We used VASP 6.6.1 with PBE+D3(BJ) to calculate the band gap and electron affinity of 17 sheets that contain magnesium. The table shows the values.

<table>
<tr><th>crystal</th><th>form</th><th>band gap (eV)</th><th>electron affinity (eV)</th></tr>
<tr><td>MgCl2</td><td>2 layers</td><td>5.94</td><td>2.255</td></tr>
<tr><td>Mg2ZnCl6</td><td>single layer</td><td>5.07</td><td>2.973</td></tr>
<tr><td>MgCd2Cl6</td><td>single layer</td><td>4.15</td><td>3.829</td></tr>
<tr><td>MgCdCl4</td><td>5 layers</td><td>3.98</td><td>3.874</td></tr>
<tr><td>CaMg2I6</td><td>2 layers</td><td>3.58</td><td>2.800</td></tr>
<tr><td>MgI2</td><td>3 layers</td><td>3.57</td><td>2.745</td></tr>
<tr><td>MgH2O2</td><td>2 layers</td><td>3.36</td><td>1.069</td></tr>
<tr><td>Mg2SnBr6</td><td>single layer</td><td>2.90</td><td>3.409</td></tr>
<tr><td>Mg2H2O3</td><td>single layer</td><td>2.70</td><td>1.089</td></tr>
<tr><td>MgPb3I8</td><td>single layer</td><td>2.68</td><td>3.509</td></tr>
<tr><td>MgAl2S4</td><td>single layer</td><td>2.14</td><td>3.175</td></tr>
<tr><td>MgZnI4</td><td>single layer</td><td>2.06</td><td>4.129</td></tr>
<tr><td>MgAu2SiS4</td><td>2 layers</td><td>1.77</td><td>3.537</td></tr>
<tr><td>MgHgI4</td><td>2 layers</td><td>1.77</td><td>4.377</td></tr>
<tr><td>MgGeBr6</td><td>2 layers</td><td>1.50</td><td>5.564</td></tr>
<tr><td>MgSbSe3</td><td>2 layers</td><td>0.97</td><td>4.938</td></tr>
<tr><td>MgIn2Se4</td><td>single layer</td><td>0.83</td><td>4.463</td></tr>
</table>

The largest band gap in the table is that of MgCl2, 5.94 eV. The smallest is that of MgIn2Se4, 0.83 eV. In general, a larger band gap goes with a smaller electron affinity, with some exceptions. An exception is MgCd2Cl6. Its band gap is larger than that of Mg2H2O3 (4.15 eV against 2.70 eV), but its electron affinity is larger: 3.829 eV against 1.089 eV. A second deviation occurs for Mg2ZnCl6 and MgH2O2. Although the band gap of Mg2ZnCl6 is larger (5.07 eV against 3.36 eV), its electron affinity is larger (2.973 eV against 1.069 eV). For the 4 crystals that contain chlorine, the mean band gap is 4.79 eV, against 2.29 eV for the rest.